**A comparison of change in volume per atom and distance to the site's neighbours for point defects in crystals that contain tellurium**

This table gives calculated values of the change in volume per atom and distance to the site's neighbours for 9 point defects in crystals that contain tellurium, with every calculation done in CP2K 2026.2 at the PBE+D3(BJ) level.

```
crystal	crystal structure	defect	change in volume (%)	mean distance to neighbours (Å)
Sb2Te2Se	R-3m	14.3% I	2.50	3.239
Te	P4/mmm	12.5% Se	-4.02	3.078
InSb3Te3Se3	R3m	8.33% Sn	-0.25	2.977
Cd2TeSe	P3m1	Cl-doped, cell of 36 atoms	1.31	2.869
BiSbTe3	Cm	8.33% As	-2.82	2.786
Hg2TeS	P3m1	Cd-doped, cell of 36 atoms	-0.13	2.726
Cd4TeSe2S	P3m1	In-doped, cell of 32 atoms	1.16	2.662
CdTe	P3_121	As-doped, cell of 24 atoms	-1.90	2.621
Cd4Te3Se	R3m	P-doped, cell of 32 atoms	-1.05	2.529
```

Comparing the change in volume per atom with the distance to the site's neighbours, no clear relation between the two can be seen for these crystals. The two ends of the range of change in volume per atom are Sb2Te2Se with 14.3% I, with the largest change in volume per atom of 2.50 %, and Te with 12.5% Se, with the smallest change in volume per atom of -4.02 %. Taking only the 5 crystals that contain selenium, the mean change in volume per atom is 0.73 %, while for the remaining crystals it is -2.22 %.